## The mean nearest-neighbour distance, band gap and electron affinity of films that contain beryllium

The table below lists the mean nearest-neighbour distance, band gap and electron affinity of 10 films that contain beryllium. I calculated all values with PBEsol in VASP.

```json
[
  {"crystal": "BeF2(10-11)", "crystal structure": "P6_222", "film": "6.6 Å", "mean nearest-neighbour distance (Å)": 1.510, "band gap (eV)": 6.7, "electron affinity (eV)": 2.64},
  {"crystal": "BeO(10-10)", "crystal structure": "wurtzite", "film": "7.0 Å", "mean nearest-neighbour distance (Å)": 1.567, "band gap (eV)": 5.7, "electron affinity (eV)": 1.42},
  {"crystal": "MgBeO2(11-20)", "crystal structure": "P3m1", "film": "4.5 Å", "mean nearest-neighbour distance (Å)": 1.661, "band gap (eV)": 3.3, "electron affinity (eV)": 2.15},
  {"crystal": "ZnBe3O4(110)", "crystal structure": "Amm2", "film": "5.1 Å", "mean nearest-neighbour distance (Å)": 1.581, "band gap (eV)": 3.0, "electron affinity (eV)": 3.46},
  {"crystal": "Mg2BeSi3N6(110)", "crystal structure": "–", "film": "10 Å, Be at the surface", "mean nearest-neighbour distance (Å)": 1.764, "band gap (eV)": 2.7, "electron affinity (eV)": 3.57},
  {"crystal": "ZnBeCdSe3(11-20)", "crystal structure": "P3m1", "film": "4.0 Å", "mean nearest-neighbour distance (Å)": 2.295, "band gap (eV)": 2.5, "electron affinity (eV)": 3.49},
  {"crystal": "BeSe(110)", "crystal structure": "zinc blende", "film": "9.1 Å", "mean nearest-neighbour distance (Å)": 2.183, "band gap (eV)": 2.0, "electron affinity (eV)": 3.93},
  {"crystal": "Be4CdSe5(100)", "crystal structure": "I-4m2", "film": "7.4 Å", "mean nearest-neighbour distance (Å)": 2.222, "band gap (eV)": 1.6, "electron affinity (eV)": 3.62},
  {"crystal": "Be3HgSe2S2(11-20)", "crystal structure": "R3m", "film": "5.5 Å", "mean nearest-neighbour distance (Å)": 2.156, "band gap (eV)": 1.5, "electron affinity (eV)": 4.25},
  {"crystal": "BeSiAs2(110)", "crystal structure": "I-42d", "film": "7.5 Å", "mean nearest-neighbour distance (Å)": 2.251, "band gap (eV)": 0.4, "electron affinity (eV)": 4.81}
]
```

A larger band gap usually goes with a smaller electron affinity here. Compare BeF2(10-11) with BeO(10-10). Although BeF2(10-11) has the larger band gap, 6.7 eV against 5.7 eV, its electron affinity of 2.64 eV is larger than that of BeO(10-10), 1.42 eV. Of the crystals in the table, 3 contain oxygen. Their mean electron affinity is 2.34 eV, while the others average 3.76 eV. The largest electron affinity in the table belongs to BeSiAs2(110), at 4.81 eV, and the smallest to BeO(10-10), at 1.42 eV.